A table of volume per atom, Fermi velocity and density of states near the Fermi level for crystals of space group R-3m

What follows is a table of 10 crystals of space group R-3m together with their volume per atom, Fermi velocity and density of states near the Fermi level. The values are not measured but calculated, using LDA as implemented in GPAW 26.7.0. The mean atomic mass is listed alongside the calculated values, although it follows simply from the composition given by the formula.

| crystal | volume per atom (Å³) | mean atomic mass (u) | mean Fermi velocity (×10⁵ m/s) | DOS within 0.2 eV of the Fermi level (states/eV per atom) |
|---|---|---|---|---|
| TiTa | 16.893 | 114.4 | 4.3 | 1.47 |
| CoPd | 12.395 | 82.7 | 3.6 | 1.07 |
| TaAl | 16.487 | 104.0 | 5.0 | 0.62 |
| Mo2N | 11.484 | 68.6 | 4.2 | 0.56 |
| Hg2TeS | 22.993 | 140.2 | 6.4 | 0.51 |
| GePb | 25.986 | 139.9 | 9.2 | 0.47 |
| TlPb | 27.883 | 205.8 | 11.7 | 0.44 |
| Hf2BC | 12.682 | 95.0 | 6.0 | 0.38 |
| SiSn | 26.048 | 73.4 | 4.5 | 0.23 |
| GeSn | 27.910 | 95.7 | 5.4 | 0.17 |

A tendency can be seen between the two properties, in that a higher mean atomic mass usually comes with a higher Fermi velocity. The tendency does not hold everywhere. Compared with Hf2BC, TiTa has the higher mean atomic mass (114.4 u against 95.0 u) but a Fermi velocity that is lower, 4.3 ×10⁵ m/s against 6.0 ×10⁵ m/s. Among these crystals the Fermi velocity is highest for TlPb, at 11.7 ×10⁵ m/s, and lowest for CoPd, at 3.6 ×10⁵ m/s.